For 8 crystals that contain oxygen, we calculated the volume per atom, basal-plane lattice thermal conductivity at 300 K and band gap with r2SCAN as implemented in the unnamed plane-wave code.

| crystal | structure | volume per atom (Å³) | basal-plane lattice thermal conductivity at 300 K (W/(m K)) | band gap (eV) |
|---|---|---|---|---|
| CO2 | P4_12_12 | 7.493 | 49.2 | 7.5 |
| LiAlO2 | P4_12_12 | 10.391 | 17.4 | 5.5 |
| ScPO4 | I4_1/amd | 10.486 | 14.9 | 5.2 |
| YPO4 | I4_1/amd | 11.966 | 14.7 | 6.6 |
| SiO2 | I-42d | 14.903 | 14.3 | 6.6 |
| InPO4 | I4_1/amd | 11.007 | 7.0 | 4.0 |
| NaNbO3 | R3c | 11.971 | 3.7 | 3.3 |
| NaIO3 | P6_3 | 16.609 | 1.8 | 4.5 |

There is a tendency for the basal-plane lattice thermal conductivity at 300 K to be lower where the volume per atom is larger. The tendency does not hold for YPO4 and InPO4. Although YPO4 has a larger volume per atom, 11.966 Å³ compared with 11.007 Å³, its basal-plane lattice thermal conductivity at 300 K of 14.7 W/(m K) is higher than the 7.0 W/(m K) of InPO4. Across the table, the basal-plane lattice thermal conductivity at 300 K spans from 1.8 W/(m K) for NaIO3 up to 49.2 W/(m K) for CO2.